Maximum atomic spin moment and formation energy in crystals that contain hafnium, computed values

This table holds the maximum atomic spin moment and formation energy of 16 crystals that contain hafnium. The numbers come from PBE calculations run in VASP 6.6.1.

\begin{tabular}{lrr}
\hline
crystal & max. spin moment of an atom (μB) & formation energy (eV/atom) \\
\hline
Hf2Ni3Ge (P6\_3/mmc) & 0.00 & -0.55 \\
Hf3Cr3B (Fd-3m) & 0.93 & -0.07 \\
Hf5V4Fe11 (I4/m) & 2.74 & -0.14 \\
CaHfRu2O6 (R32) & 0.74 & -1.87 \\
ZrHf2Ga6Co2 (Pmmn) & 0.68 & -0.45 \\
Hf2MnGa2Si (Pbcm) & 3.16 & -0.38 \\
HfV3O8 (Pmm2) & 1.24 & -2.55 \\
HfTa3Mn2Sb2 (Pm) & 1.99 & -0.02 \\
Zr2HfCrN4 (R3m) & 2.09 & -1.42 \\
MgHfFe2Pt2 (Imm2) & 2.43 & -0.54 \\
HfNiB4 (Pbam) & 0.00 & -0.55 \\
Hf3Ni7C2 (P6\_3/mmc) & 0.00 & -0.22 \\
HfCoSi (half-Heusler) & 0.46 & -0.58 \\
Hf5MnSb2 (I4/mcm) & 1.15 & -0.41 \\
HfVS4 (Pc) & 1.17 & -1.03 \\
Hf6TaCr3B8 (P6/mmm) & 0.48 & -0.64 \\
\hline
\end{tabular}

In this table, maximum atomic spin moment and formation energy show no clear relation. Split the table into two groups. The 3 crystals that contain nickel have a mean maximum atomic spin moment of 0.00 μB. The rest have a mean of 1.48 μB.